Computed formation energy and minimum direct gap across crystals of space group I4/m that contain oxygen

The table below lists the formation energy and minimum direct gap of 11 crystals of space group I4/m that contain oxygen, all calculated with LDA in VASP.

```
crystal	formation energy (eV/atom)	minimum direct gap (eV)
Ca2TaSbO6	-2.822	1.37
ZnAl2SiO6	-2.329	1.95
Sr2HfPbO6	-2.946	2.68
In2CdSiO6	-1.851	0.78
MgIn2SiO6	-2.368	0.94
Sc2ZnSiO6	-3.014	2.15
ZnGa2SiO6	-1.921	1.15
Ca2TaAlO6	-3.505	4.07
Mg2ZrSnS2O4	-1.977	1.76
Sr2ZrSnS2O4	-2.499	3.06
Sr2ZrHfS2O4	-3.037	2.53
```

The minimum direct gap is largest for Ca2TaAlO6, at 4.07 eV, and smallest for In2CdSiO6, at 0.78 eV. On the whole, a larger minimum direct gap goes along with a lower formation energy in this set. The trend breaks for Sr2ZrSnS2O4 relative to Sc2ZnSiO6, where a larger minimum direct gap (3.06 eV rather than 2.15 eV) comes with a formation energy that is higher, namely -2.499 eV/atom rather than -3.014 eV/atom. The mean minimum direct gap is 1.39 eV over the 5 crystals that contain silicon and 2.58 eV over the others.